## Calculated surface energy and band gap for films that contain lead

The table below lists the surface energy and band gap of 13 films that contain lead, calculated with PBE in Quantum ESPRESSO.

\begin{tabular}{lrrrr}
\hline
crystal & crystal structure & film & surface energy (J/m²) & band gap (eV) \\
\hline
Pb5Se2S3(100) & Imm2 & 4.3 Å & 0.18 & 1.67 \\
Pb5SeS4(100) & Immm & 8.6 Å & 0.22 & 1.22 \\
PbTe(110) & rock salt & 18.6 Å & 0.27 & 0.81 \\
SrPbF4(11-20) & R-3m & 4.2 Å & 0.29 & 5.19 \\
SnPb2SeS2(010) & Cm & 6.4 Å & 0.37 & 0.64 \\
Ge2SnPb(11-20) & P3m1 & 8.9 Å & 0.47 & 0.16 \\
Pb5TeS4(010) & C2/m & 6.5 Å & 0.47 & 0.22 \\
PdPb2(100) & I4/mcm & 10.5 Å & 0.50 & 0.00 \\
Ca2PbF6(10-10) & P-3m1 & 7.0 Å & 0.50 & 4.69 \\
MnCoPb(11-20) & P6\_3/mmc & 4.5 Å & 0.50 & 0.00 \\
Ge5Pb(110) & C2/m & 8.0 Å & 0.60 & 0.00 \\
Sc2Pb(10-10) & P6\_3/mmc & 8.9 Å & 1.00 & 0.00 \\
Zr2SiPb(100) & Pmn2\_1 & 8.0 Å & 1.29 & 0.00 \\
\hline
\end{tabular}

The highest surface energy in the set belongs to Zr2SiPb(100) (1.29 J/m²), and the lowest belongs to Pb5Se2S3(100) (0.18 J/m²). As a rule, though with exceptions, a crystal whose surface energy is higher has a smaller band gap. Among the crystals that break the pattern are Ca2PbF6(10-10) and SnPb2SeS2(010), where a higher surface energy for Ca2PbF6(10-10) (0.50 J/m² against 0.37 J/m²) goes with a larger band gap (4.69 eV against 0.64 eV). SrPbF4(11-20) and Pb5Se2S3(100) likewise run against the tendency, since SrPbF4(11-20) combines the higher surface energy of the two, 0.29 J/m² versus 0.18 J/m², with a band gap of 5.19 eV that is larger than the 1.67 eV found for Pb5Se2S3(100). Taking only the 3 crystals that contain selenium, the surface energy averages 0.26 J/m², whereas the others average 0.59 J/m².